For 7 crystals of three elements, the density of states near the Fermi level, maximum atomic spin moment and formation energy listed here were calculated with PBE, using ABINIT 10.8.3. The mean atomic mass in the table is not a result of the calculations but follows from the formula.

| crystal | structure | mean atomic mass (u) | DOS within 0.2 eV of the Fermi level (states/eV per atom) | max. spin moment of an atom (μB) | formation energy (eV/atom) |
|---|---|---|---|---|---|
| CrMoB4 | P6/mmm | 31.9 | 0.5 | 1.80 | -0.3323 |
| VWSi4 | Amm2 | 57.9 | 0.7 | 0.40 | -0.1257 |
| HfVO4 | I-4m2 | 48.9 | 0.6 | 0.97 | -2.8365 |
| CdCo3N | Pm-3m | 60.6 | 0.9 | 1.14 | 0.0473 |
| MgFeO3 | R-3 | 25.6 | 0.6 | 1.72 | -1.7695 |
| MnCrO4 | Cmmm | 28.5 | 0.3 | 2.47 | -1.7945 |
| TiFeO3 | Cmcm | 30.3 | 0.4 | 3.57 | -2.0849 |

In general, a larger maximum atomic spin moment goes with a lower density of states near the Fermi level, though not in every case. An exception appears with CdCo3N and VWSi4. Although CdCo3N has the larger maximum atomic spin moment (1.14 μB against 0.40 μB), its density of states near the Fermi level of 0.9 states/eV per atom is higher than the 0.7 states/eV per atom of VWSi4. Across the table, the maximum atomic spin moment is largest for TiFeO3 (3.57 μB) and smallest for VWSi4 (0.40 μB). The 4 crystals that contain oxygen have a mean maximum atomic spin moment of 2.18 μB, the others one of 1.11 μB.